For 13 crystals of space group Fd-3m, the table gives the Young's modulus, elastic constant C44 and maximum zone-centre phonon frequency without LO shift as we calculate them with PET-OMAD-S, using UPET 0.3.1.

```
crystal  Young's modulus (GPa)  C44 (GPa)  max. phonon at Γ, no LO shift (cm⁻¹)
TaW                     184.15         70                                 201.8
NbW                     182.26         62                                 241.1
VW                      176.95         60                                 287.9
CsW2S6                   97.18         45                                 466.4
CsW2N6                   84.54         38                                 899.3
LiAl                     78.74         51                                 359.3
HfS2                     72.21         36                                 326.5
SnS2                     71.15         37                                 313.9
LiZn                     69.45         48                                 410.7
ZrS2                     68.58         35                                 327.5
LiGa                     65.36         43                                 355.5
LiCd                     45.77         36                                 333.4
Ge3As4                   36.65         23                                 234.0
```

Ge3As4 gives the lowest elastic constant C44 we find in this table, 23 GPa, while TaW gives the highest elastic constant C44, 70 GPa. Sorting the rows by Young's modulus shows that the elastic constant C44 mostly grows along with it, so a higher Young's modulus tends to mean a higher elastic constant C44. HfS2 and LiGa go against this tendency: HfS2 has the higher Young's modulus (72.21 GPa against 65.36 GPa), yet its elastic constant C44 is lower, 36 GPa against 43 GPa. With one element moving down its group, the elastic constant C44 rises each time, as the series VW 60 GPa, NbW 62 GPa, TaW 70 GPa shows.